### Calculated densities of states near the Fermi level for crystals of space group P6_3/mmc

The densities of states near the Fermi level below were calculated for 18 crystals of space group P6_3/mmc with PBEsol, using FLEUR. The geometries used here were relaxed with r2SCAN beforehand. Mean atomic mass is fixed by the formula and is not a result of the calculations.

```
crystal  DOS within 0.2 eV of the Fermi level (states/eV per atom)  mean atomic mass (u)
CoPd3                                                          1.4                  94.5
Ti2In                                                          1.4                  70.2
Ru2Si                                                          1.3                  76.7
Ti2Al                                                          1.1                  40.9
IrRu3                                                          0.9                 123.9
Nb3C2                                                          0.7                  60.5
Ni2Ge                                                          0.6                  63.3
Pt3Sn                                                          0.6                 176.0
ZnSn3                                                          0.5                 105.4
Pt2Si                                                          0.4                 139.4
VPbS2                                                          0.4                  80.6
Ti2SiN                                                         0.4                  34.5
Ti3C2                                                          0.4                  33.5
BaZnSi                                                         0.3                  76.9
ZrP                                                            0.3                  61.1
Ag3Pd                                                          0.3                 107.5
ZnAg3                                                          0.2                  97.2
CaGa2                                                          0.1                  59.8
```

No clear trend connects density of states near the Fermi level with mean atomic mass in this table.